## Calculated bulk modulus and Debye temperature of crystals that contain yttrium

We calculated the bulk modulus and Debye temperature of 13 crystals that contain yttrium with MACE-MPA-0, using MACE 0.3.16, and collected the results in the table. You can get the mean atomic mass from the formula alone, without any calculation of the crystal.

| crystal | structure | bulk modulus (GPa) | elastic Debye temperature (K) | mean atomic mass (u) |
|---|---|---|---|---|
| Y2HfGeO7 | Cm | 110.07 | 350.76 | 49.18 |
| Y2GaInN4 | Pm | 100.14 | 351.13 | 52.30 |
| CaY2Se4 | spinel | 43.07 | 147.94 | 76.25 |
| YAl4Ga3N8 | Cm | 162.46 | 593.63 | 32.38 |
| LaY2ScSi4O14 | C2 | 127.61 | 493.76 | 31.73 |
| Y2SiGeO7 | Cm | 126.90 | 478.30 | 35.50 |
| YSc4GaN6 | P2/m | 174.15 | 690.49 | 35.21 |
| YZn2Cu | Heusler | 74.72 | 180.16 | 70.80 |
| Y2ScAlO6 | Cm | 85.45 | 433.11 | 34.57 |
| Y2TaNbO8 | Pnc2 | 158.94 | 413.11 | 48.30 |
| LuYO3 | P3m1 | 155.21 | 354.66 | 62.37 |
| Y3ScGaInN6 | Cm | 120.52 | 444.49 | 48.35 |
| Y2CuAgO4 | P-3m1 | 105.03 | 325.80 | 51.65 |

The bulk modulus ranges from 43.07 GPa for CaY2Se4 up to 174.15 GPa for YSc4GaN6. Crystals with a higher bulk modulus mostly have a higher Debye temperature as well. One pair that goes against it is Y2HfGeO7 (bulk modulus 110.07 GPa, Debye temperature 350.76 K) and Y2ScAlO6 (bulk modulus 85.45 GPa, Debye temperature 433.11 K). Y2HfGeO7 has the higher bulk modulus, yet its Debye temperature is lower. Y2TaNbO8 is another exception: its bulk modulus is higher than that of Y2SiGeO7 (158.94 GPa against 126.90 GPa), yet its Debye temperature is lower (413.11 K against 478.30 K).